## Table of density of states near the Fermi level and mean nearest-neighbour distance for films that contain nickel

The values of density of states near the Fermi level and mean nearest-neighbour distance in this table are calculated, not measured. They come from PBEsol runs in the unnamed code for 20 films that contain nickel.

```
crystal          crystal structure                     film  DOS within 0.2 eV of the Fermi level (states/eV per atom)  mean nearest-neighbour distance (Å)
Ti2Ni3Pt3(111)                   –   9 Å, Ni at the surface                                                      0.683                               2.4743
Fe3Ni5Ru2(101)                   –  10 Å, Ru at the surface                                                      1.220                               2.4657
MnGa2Ni4Re(100)                  –   8 Å, Re at the surface                                                      1.022                               2.4648
Co2NiMo2(110)               I4/mmm                    5.5 Å                                                      1.418                               2.4636
V8Ni5Pd5(001)                    –   7 Å, Ni at the surface                                                      1.108                               2.4562
LaNi2Ge2(100)               I4/mmm                    8.3 Å                                                      0.683                               2.4473
Ni3Cu(111)              Cu3Au type                    8.1 Å                                                      1.362                               2.4336
Ni4PdPt2(11-20)                R3m                    4.0 Å                                                      1.766                               2.4127
Ni2Cu3(10-11)                 R-3m                    6.4 Å                                                      0.999                               2.4090
NiPt5SiGe3(010)               Amm2                    6.9 Å                                                      0.462                               2.4002
GaNiPdAs(010)               Pmn2_1                   11.3 Å                                                      0.471                               2.3959
TiNiSi(100)                   Pnma                   12.2 Å                                                      0.557                               2.3599
NiPtGe(100)                   Pmmn                    9.8 Å                                                      0.551                               2.3528
Co3NiGe4(100)                    –  11 Å, Ni at the surface                                                      0.601                               2.3475
Ni3Se4(001)                   C2/m                   15.8 Å                                                      0.641                               2.3319
Co2NiSi6(11-20)              P-3m1                    5.6 Å                                                      0.526                               2.2808
CoNi2PtSi4(010)                  –  12 Å, Pt at the surface                                                      0.441                               2.2799
NiSi(100)                     Pnma                   10.2 Å                                                      0.433                               2.2617
CoNiSi2(010)                Pmc2_1                   17.2 Å                                                      0.416                               2.2404
LiNiSO(11-20)                 P3m1                    7.5 Å                                                      0.580                               1.9295
```

- The highest density of states near the Fermi level here is 1.766 states/eV per atom, for Ni4PdPt2(11-20). The lowest is 0.416 states/eV per atom, for CoNiSi2(010).
- In this table, the mean nearest-neighbour distance tends to be larger where the density of states near the Fermi level is higher.
- Ni4PdPt2(11-20) and Ti2Ni3Pt3(111) do not fit the tendency. The density of states near the Fermi level is 1.766 states/eV per atom for Ni4PdPt2(11-20) and 0.683 states/eV per atom for Ti2Ni3Pt3(111). The mean nearest-neighbour distance is 2.4127 Å for Ni4PdPt2(11-20) and 2.4743 Å for Ti2Ni3Pt3(111), so the mean nearest-neighbour distance of Ni4PdPt2(11-20) is smaller.
- Ni3Se4(001) and NiPt5SiGe3(010) form a further exception. Ni3Se4(001) has the higher density of states near the Fermi level, 0.641 states/eV per atom against 0.462 states/eV per atom, yet its mean nearest-neighbour distance is smaller, 2.3319 Å against 2.4002 Å.
- The mean density of states near the Fermi level is 0.473 states/eV per atom for the 6 crystals that contain silicon. It is 0.936 states/eV per atom for the remaining ones.